For 9 crystals that contain gallium, the formation energy and minimum optical phonon frequency were calculated with r2SCAN. The program used was the unnamed code. The table below shows the results.

```
crystal	formation energy (eV/atom)	min. optical phonon at Γ (cm⁻¹)
ScGaN2 (R-3m)	-1.153	138
LiGaSiSe4 (I-4)	-0.827	70
Ga3AsP2 (P3m1)	-0.494	67
Al3Ga2InP6 (Pm)	-0.597	64
Al2Ga4P3N3 (P3m1)	-0.545	59
Ga3SbAs2 (P3m1)	-0.346	48
AlGa2InAs4 (P3m1)	-0.452	43
GaInSb2 (R3m)	-0.214	38
Ga3InSb4 (R3m)	-0.216	32
```

The table shows a tendency for the minimum optical phonon frequency to decrease as the formation energy increases. Some crystals do not fit this tendency. Compare Ga3AsP2 and Al3Ga2InP6. Ga3AsP2 has the higher formation energy, −0.494 eV/atom against −0.597 eV/atom. Its minimum optical phonon frequency, however, is higher: 67 cm⁻¹ against 64 cm⁻¹.